The table covers 11 films with (001) faces that contain tungsten. For each one it lists the surface energy and mean nearest-neighbour distance, as calculated in SevenNet with SevenNet-l3i5.

```
crystal	crystal structure	film	surface energy (J/m²)	mean nearest-neighbour distance (Å)
ZnWO4(001)	P2/c	7.5 Å	1.0	1.8904
Ti2NbWO8(001)	Immm	3.4 Å	1.0	1.9768
WP(001)	Pnma	9.4 Å	1.7	2.4255
W2MoSi6(001)	C222	19.8 Å	1.4	2.5418
W3Si4Ge2(001)	C2/m	13.7 Å	1.5	2.5652
WSi2(001)	I4/mmm	3.9 Å	1.2	2.5738
CuW(001)	Cmme	8.0 Å	5.0	2.5963
ReW2(001)	Fmmm	6.6 Å	3.2	2.6749
W(001)	bcc	6.4 Å	5.7	2.6783
TiW2(001)	Fmmm	20.0 Å	2.9	2.6886
TaW2(001)	Fmmm	6.8 Å	3.0	2.7703
```

Of all the crystals listed, TaW2(001) has the largest mean nearest-neighbour distance (2.7703 Å) and ZnWO4(001) the smallest (1.8904 Å). A larger mean nearest-neighbour distance usually goes with a higher surface energy in this table. This is a tendency, and it has exceptions. WSi2(001) and WP(001) run against this: WSi2(001) has the larger mean nearest-neighbour distance (2.5738 Å against 2.4255 Å), yet its surface energy is lower (1.2 J/m² against 1.7 J/m²). A similar mean nearest-neighbour distance does not mean a similar surface energy. For WSi2(001) the values are 2.5738 Å and 1.2 J/m², for CuW(001) they are 2.5963 Å and 5.0 J/m².